The table lists 18 crystals that contain oxygen with their density and effective electron mass. Every value comes from my rSCAN calculations in VASP.

\begin{tabular}{lrrr}
\hline
crystal & structure & density (g/cm³) & electron mass (mₑ) \\
\hline
Sc2GaInO6 & P-6m2 & 5.1 & 0.4 \\
BaSrZr2O6 & Fm-3m & 5.8 & 0.5 \\
MgZnAl4O8 & F-43m & 4.1 & 0.4 \\
YAlO3 & R3m & 4.5 & 0.7 \\
SrTiO3 & cubic perovskite & 5.1 & 0.6 \\
Al3InO4 & Amm2 & 3.9 & 0.9 \\
AlHO2 & Pnma & 3.4 & 0.4 \\
ScInO3 & C2/m & 5.5 & 0.4 \\
AlGaO3 & R3m & 5.0 & 0.4 \\
Zr2HfO6 & P-3m1 & 7.8 & 0.9 \\
Zr2GeSnO8 & Cmm2 & 5.9 & 0.8 \\
SrHfO3 & I4/mcm & 7.7 & 0.6 \\
LaAlO3 & cubic perovskite & 6.6 & 0.6 \\
ZrHfSe2O2 & Pmm2 & 6.4 & 0.3 \\
HfGeO4 & Cmmm & 8.0 & 0.4 \\
ZrSnO4 & Pnc2 & 6.2 & 0.6 \\
Sc2SeO2 & I4/mmm & 4.5 & 3.1 \\
YAlO3 & cubic perovskite & 5.5 & 0.5 \\
\hline
\end{tabular}

Of all the crystals here, HfGeO4 has the highest density, 8.0 g/cm³, and AlHO2 the lowest density, 3.4 g/cm³. In this table, density does not follow effective electron mass in any consistent direction. Split by whether they contain hafnium, the crystals give mean densities of 7.5 g/cm³ (those 4) and 5.1 g/cm³ (the rest).